For 15 crystals of three elements, mean nearest-neighbour distance and density were calculated with PBEsol in VASP and are given in the table. The mean atomic mass needed no calculation beyond the formula.

```
crystal                mean nearest-neighbour distance (Å)  mean atomic mass (u)  density (g/cm³)
NaHO (Cmcm)                                           1.42                    13              2.1
ZnGeN2 (Pmn2_1)                                       1.86                    42              6.0
BaMg2N2 (P-3m1)                                       2.33                    43              4.6
Ta2Nb4O15 (Cm)                                        1.92                    46              6.0
ZnNi2C (Heusler)                                      2.33                    49              8.3
Zr4C3N (R-3m)                                         2.30                    52              6.9
La2MgO4 (I4/mmm)                                      2.12                    52              6.5
KZnAs (half-Heusler)                                  2.91                    60              3.9
NiPtSi4 (R-3m)                                        2.36                    61              7.0
CuAgO (P4_322)                                        1.90                    62              6.9
Zn3Ga2Ag3 (P-6m2)                                     2.78                    82              8.8
Al3Pt4Ge (R3)                                         2.58                   117             13.2
ZrPtSn (half-Heusler)                                 2.74                   135             10.6
Ta3WMo3 (R3m)                                         2.73                   145             14.8
ScPtBi (half-Heusler)                                 2.79                   150             11.1
```

In mean nearest-neighbour distance, the table spanned 1.42 Å (NaHO) to 2.91 Å (KZnAs). On the whole, a larger mean nearest-neighbour distance went with a higher mean atomic mass in this table.

The comparison of BaMg2N2 with CuAgO ran the other way. With 2.33 Å against 1.90 Å, BaMg2N2 had the larger mean nearest-neighbour distance, yet its mean atomic mass of 43 u was lower than the 62 u of CuAgO. Zn3Ga2Ag3 and ScPtBi had nearly the same mean nearest-neighbour distance (2.78 Å and 2.79 Å) but clearly different mean atomic mass: 82 u against 150 u.